**Point defects in crystals that contain germanium and their maximum atomic spin moment and maximum gap near the Fermi level**

Below are 8 point defects in crystals that contain germanium. We calculated their maximum atomic spin moment and maximum gap near the Fermi level with PBE, using CP2K.

\begin{tabular}{lrrrr}
\hline
crystal & crystal structure & defect & max. spin moment of an atom (μB) & max. gap near the Fermi level (eV) \\
\hline
MgZnGe2O6 & R3 & 12.5\% Ga & 0.1 & 2.60 \\
Si5GeN8 & I-4 & B-doped, cell of 28 atoms & 0.1 & 3.48 \\
In2SiGeO7 & Cm & Hg-doped, cell of 44 atoms & 0.2 & 1.66 \\
Si3Ge3N8 & P-6 & N vacancy (next to 3 Ge), cell of 27 atoms & 0.2 & 1.53 \\
GeI2 & – & I vacancy, sheet, cell of 35 atoms & 0.3 & 1.37 \\
Zn2GeSnN4 & Pc & 12.5\% C & 0.5 & 0.59 \\
Si2GeN4 & Cc & 6.25\% C & 0.8 & 1.55 \\
Ge3N4 & P6\_3/m & Ge vacancy, cell of 27 atoms & 1.0 & 0.66 \\
\hline
\end{tabular}

Compare the maximum gap near the Fermi level and maximum atomic spin moment columns. Mostly, where the maximum gap near the Fermi level is larger, the maximum atomic spin moment is smaller. The trend is not strict. For Si2GeN4 with 6.25% C the maximum gap near the Fermi level is 1.55 eV, for the I vacancy in GeI2 it is 1.37 eV. So Si2GeN4 with 6.25% C has the larger maximum gap near the Fermi level. But the maximum atomic spin moment of Si2GeN4 with 6.25% C (0.8 μB) is larger than that of the I vacancy in GeI2 (0.3 μB). Compare the N vacancy in Si3Ge3N8 and Si2GeN4 with 6.25% C. The maximum gap near the Fermi level is nearly equal (1.53 eV and 1.55 eV). The maximum atomic spin moment, however, is 0.2 μB and 0.8 μB. B-doped Si5GeN8 has the largest maximum gap near the Fermi level in the table, with 3.48 eV. Zn2GeSnN4 with 12.5% C has the smallest maximum gap near the Fermi level, with 0.59 eV.